# Crystals of space group R3 that contain oxygen and their calculated lattice parameter c and formation energy

For 6 crystals of space group R3 that contain oxygen, the lattice parameter c and formation energy were calculated with WC, using GPAW, and the results are collected in the table. It should be kept in mind that some of these crystals exist only on paper, and calculations like these do not show whether they can be made.

```
crystal     c (Å)  formation energy (eV/atom)
ScAl2InO6   13.30                       -2.81
Li2NbVO6    13.57                       -2.47
ScAlGaInO6  13.59                       -2.52
Li2NbBiO6   13.99                       -1.94
ScGaIn2O6   14.18                       -2.16
ScIn3O6     14.47                       -2.11
```

In the lattice parameter c column, the top value is found for ScIn3O6 and the bottom value for ScAl2InO6, 14.47 Å and 13.30 Å respectively. In most pairs of crystals, the one with the higher formation energy also has the larger lattice parameter c. The tendency does not hold for Li2NbVO6 compared with ScAlGaInO6. With -2.47 eV/atom its formation energy is higher than the -2.52 eV/atom of ScAlGaInO6, while its lattice parameter c of 13.57 Å is smaller than 13.59 Å.